Calculated band gap and effective hole mass of crystals of three elements

Listed are 7 crystals of three elements and their band gap and effective hole mass. The calculations used PBE and were carried out in CP2K. The structures come from an earlier relaxation with r2SCAN.

| crystal | band gap (eV) | hole mass (mₑ) |
|---|---|---|
| SrSi6N8 (Imm2) | 3.3 | 1.53 |
| SrGe6N8 (Imm2) | 3.0 | 1.32 |
| MgTiO3 (C2/m) | 2.8 | 2.27 |
| Al2GaP3 (Imm2) | 1.6 | 0.30 |
| HfSiS4 (I4_1/amd) | 1.5 | 0.96 |
| CaMg3Te8 (R-3) | 1.2 | 0.48 |
| Al3Ga4As7 (Cm) | 1.0 | 0.15 |

Where the effective hole mass is larger, the band gap is mostly larger too. Not every crystal fits. MgTiO3 has the larger effective hole mass (2.27 mₑ, against 1.53 mₑ for SrSi6N8) but the smaller band gap (2.8 eV, against 3.3 eV). SrSi6N8 has the largest band gap in the table, 3.3 eV. The smallest band gap belongs to Al3Ga4As7, at 1.0 eV.